The following table gives mean nearest-neighbour distance and density for 12 crystals that contain nitrogen. These are calculated values, obtained with UPET at the PET-OMat-S level. The mean atomic mass is not a calculated result: it follows directly from the chemical formula.

\begin{tabular}{lrrr}
\hline
crystal & mean atomic mass (u) & mean nearest-neighbour distance (Å) & density (g/cm³) \\
\hline
Ta2N (R-3m) & 125.30 & 2.1897 & 15.5 \\
Ta2NbN3 (P3m1) & 82.80 & 1.9969 & 10.3 \\
Sc2TaNbN4 (P3m1) & 52.47 & 2.2083 & 7.9 \\
SiGeSn2N4 (Cm) & 49.27 & 1.9067 & 6.0 \\
ZrHfAl2N4 (P2/m) & 47.46 & 2.1390 & 7.5 \\
ZrHfV4N6 (C2/m) & 46.46 & 2.0670 & 7.7 \\
ZnGeN2 (Pmc2\_1) & 41.51 & 1.9249 & 5.9 \\
Zr2V3N5 (R-3m) & 40.53 & 2.1485 & 6.7 \\
YAlGa2N4 (P-42m) & 38.92 & 1.9910 & 5.0 \\
Ti3AlN (Pm-3m) & 36.92 & 2.2356 & 4.4 \\
GaSiCN (P3m1) & 30.96 & 1.8666 & 4.7 \\
Al5GaN6 (P31m) & 24.06 & 1.9063 & 3.7 \\
\hline
\end{tabular}

The density ranges from 3.7 g/cm³ for Al5GaN6 to 15.5 g/cm³ for Ta2N. The data suggest that the density is generally higher for crystals with a higher mean atomic mass. SiGeSn2N4 and ZrHfV4N6 are an exception: the mean atomic mass of SiGeSn2N4 is higher (49.27 u against 46.46 u), but its density of 6.0 g/cm³ is lower than that of ZrHfV4N6 (7.7 g/cm³). Although the atoms of SiGeSn2N4 are heavier than those of ZrHfV4N6, SiGeSn2N4 is less dense. The reason is its larger volume per atom, 13.65 Å³ compared with 10.00 Å³. Splitting the table, the 3 crystals that contain tantalum give a mean density of 11.2 g/cm³ and the others 5.7 g/cm³.